### A table of Poisson's ratio and volume per atom for crystals that contain copper

Using UPET with PET-OMat-S, the Poisson's ratio and volume per atom were calculated for 10 crystals that contain copper. The table below shows what came out.

```
crystal	structure	Poisson's ratio	volume per atom (Å³)
Al3CoCu	P3m1	0.236	14.2
Al5NiCuRu3	Pm	0.261	13.2
Cr2Cu2AsP	P4mm	0.284	13.1
Ga2Cu2Se3S	C2	0.300	21.7
Al5Ni3Cu2	P4/mmm	0.313	12.5
Cu4Se3C4SN4	R3m	0.329	19.5
In3Cu3AgSn	Pmm2	0.353	19.3
Cu3AsSe3S	R3m	0.375	21.2
ZnCuS2	P-4m2	0.376	18.9
Co2NiCu4Ir	P4/mmm	0.387	11.8
```

It is natural to ask whether the volume per atom and the Poisson's ratio are linked. For the crystals in this table, there is no clear sign that they are. Among these crystals, the Poisson's ratio is highest for Co2NiCu4Ir, where it reaches 0.387. It is lowest for Al3CoCu, at 0.236.